### Crystals of four elements: calculated Poisson's ratio, longitudinal speed of sound, electronic permittivity and static permittivity

For 7 crystals of four elements, the Poisson's ratio, longitudinal speed of sound, electronic permittivity and static permittivity given below were computed with the unnamed code at the r2SCAN level.

| crystal | Poisson's ratio | longitudinal speed of sound (km/s) | electronic relative permittivity | static relative permittivity |
|---|---|---|---|---|
| Ca2SiGeO6 (Fm-3m) | 0.22 | 9.493 | 3.7 | 24.5 |
| Mg4SiSnO8 (F-43m) | 0.28 | 8.143 | 3.2 | 9.2 |
| BeCd3Se2S2 (Cmm2) | 0.34 | 4.300 | 5.9 | 9.5 |
| Li2TaNbO6 (R3) | 0.24 | 6.183 | 4.8 | 36.9 |
| Al2GaInO6 (R3) | 0.29 | 8.040 | 3.7 | 12.4 |
| Sc2AlIn3N6 (Cm) | 0.33 | 6.569 | 6.2 | 11.4 |
| AlInAsP (Pmm2) | 0.27 | 5.401 | 9.1 | 11.6 |

The longitudinal speed of sound ranges from 4.300 km/s for BeCd3Se2S2 to 9.493 km/s for Ca2SiGeO6. Crystals with a higher electronic permittivity tend to have a lower longitudinal speed of sound. A counterexample is given by Ca2SiGeO6 and Mg4SiSnO8. With an electronic permittivity of 3.7, Ca2SiGeO6 exceeds Mg4SiSnO8 (3.2) in this respect, but its longitudinal speed of sound, 9.493 km/s, is higher than the 8.143 km/s found for Mg4SiSnO8. The 4 crystals that contain oxygen have a mean longitudinal speed of sound of 7.965 km/s, compared with 5.423 km/s for the remaining entries. These results do not show that every crystal considered can be synthesised. Several of the structures are hypothetical.